The table lists 16 crystals of space group P-4m2. For each one it gives the formation energy and density. All values were calculated with PBEsol in GPAW.

```
crystal      formation energy (eV/atom)  density (g/cm³)
Mg2Co3Cu3C2                        0.09             6.57
Ge3Sn                              0.04             5.44
Hf2TiVMo8                          0.01            10.06
Fe2Co3Ni3                         −0.04             9.05
In2SbP                            −0.11             5.38
LuMgIn3Tl3                        −0.13             9.84
In4SbAsP2                         −0.15             5.31
RbYCdN2                           −0.40             4.60
HfPtS4                            −0.56             7.68
Mg2ZnCdTe4                        −0.59             4.78
MgZnTe2                           −0.59             4.70
NiPdPt2Si2                        −0.64            11.62
MgHgS2                            −0.82             5.01
HfTiSe4                           −0.90             6.88
HfSnO4                            −2.57             8.92
HfTiO4                            −3.21             7.79
```

Knowing the formation energy of a crystal in this table does not help you guess its density. Split the table into two groups. The 5 crystals that contain hafnium have a mean formation energy of −1.45 eV/atom. The rest have a mean of −0.30 eV/atom. HfTiO4 has the lowest formation energy of all entries. Mg2Co3Cu3C2 has the highest formation energy.